This table gives calculated minimum optical phonon frequency, Young's modulus and elastic constant C13 for 8 crystals of space group R3m. The calculations used MACE-MPA-0 and were run in MACE.

```
crystal,min. optical phonon at Γ (cm⁻¹),Young's modulus (GPa),C13 (GPa)
ZrHfCO,113.3,269.6,129.6
TaNb3P3C,46.6,170.2,121.0
CoNi3Pd4,46.5,189.1,108.9
TaGaC2,81.0,153.8,108.5
Fe2Co2Pt,62.0,182.2,104.5
VGaC2,127.6,160.2,98.5
NbGaC2,77.4,95.0,75.9
AgInTe2,23.5,20.2,23.3
```

Of the crystals listed, ZrHfCO has the highest Young's modulus, at 269.6 GPa, and AgInTe2 has the lowest, at 20.2 GPa. Across the table, the elastic constant C13 is usually higher where the Young's modulus is higher. The tendency does not hold for CoNi3Pd4 and TaNb3P3C: CoNi3Pd4 has the higher Young's modulus of the two, 189.1 GPa against 170.2 GPa, but its elastic constant C13, 108.9 GPa, is lower than that of TaNb3P3C, 121.0 GPa.